For 11 point defects in crystals that contain aluminium, the table gives the density of states near the Fermi level, change in volume per atom and distance to the site's neighbours. These are calculated values, obtained with PBEsol in VASP 6.6.1.

| crystal | crystal structure | defect | DOS within 0.4 eV of the Fermi level (states/eV per atom) | change in volume (%) | mean distance to neighbours (Å) |
|---|---|---|---|---|---|
| AlCoCu | P3m1 | 25% Pt | 0.843 | 2.428 | 2.617 |
| Ti2Al2RhRu3 | P4/mmm | Mn-doped, cell of 32 atoms | 0.476 | -0.855 | 2.790 |
| AlAg | P3m1 | Au-doped, cell of 32 atoms | 0.324 | 0.027 | 2.881 |
| ZrAl3 | I4/mmm | In-doped, cell of 32 atoms | 0.263 | 1.084 | 2.971 |
| Al3Ni2 | R-3m | 25% Cu | 0.593 | 1.134 | 2.637 |
| Al2Ru | P4/mmm | Sn-doped, cell of 24 atoms | 0.380 | 1.693 | 2.835 |
| YAlIr | Imma | 8.33% Zn | 0.625 | -0.184 | 2.655 |
| Al4CoNiRu2 | Cmmm | 12.5% Ir | 0.458 | 0.091 | 2.708 |
| Ti5Al10Ru | P4mm | 20% Hf | 0.513 | 2.150 | 2.857 |
| Ti6AlGaC2 | P4/mmm | 4.17% Mg | 0.636 | 0.374 | 2.072 |
| AlInTe3 | R-3 | Pb-doped, cell of 30 atoms | 0.200 | 2.763 | 3.056 |

The density of states near the Fermi level and the distance to the site's neighbours tend to move in opposite directions: crystals with a higher density of states near the Fermi level usually have a smaller distance to the site's neighbours. Ti5Al10Ru with 20% Hf and Al4CoNiRu2 with 12.5% Ir go against the tendency. Although the density of states near the Fermi level of Ti5Al10Ru with 20% Hf is higher (0.513 states/eV per atom versus 0.458 states/eV per atom), its distance to the site's neighbours is larger than that of Al4CoNiRu2 with 12.5% Ir (2.857 Å versus 2.708 Å). The density of states near the Fermi level hardly differs between YAlIr with 8.33% Zn (0.625 states/eV per atom) and Ti6AlGaC2 with 4.17% Mg (0.636 states/eV per atom). Their distances to the site's neighbours, however, are quite different, 2.655 Å against 2.072 Å.